The table below lists the lattice parameter b and lattice parameter a of 7 crystals of space group Cmm2 that contain carbon, all calculated with PBEsol in VASP 6.6.1.

```
crystal     b (Å)  a (Å)
Si5Sn2C    7.7463  7.600
Ti2Cr2CN3  8.3207  5.925
Hf2NbMoC4  6.1467  5.725
Ta2NbMoC4  5.9942  5.714
NbW2MoC4   5.8572  5.673
Ge2SnCO8   6.2789  5.655
Ti2NbMoC4  5.9420  5.586
```

There is a rough trend that the lattice parameter b is larger where the lattice parameter a is larger. Ta2NbMoC4 and Ge2SnCO8 do not follow this. The lattice parameter a of Ta2NbMoC4 is larger (5.714 Å versus 5.655 Å), but its lattice parameter b of 5.9942 Å is smaller than the 6.2789 Å of Ge2SnCO8. The 4 crystals that contain niobium have a mean lattice parameter a of 5.675 Å, the others one of 6.393 Å.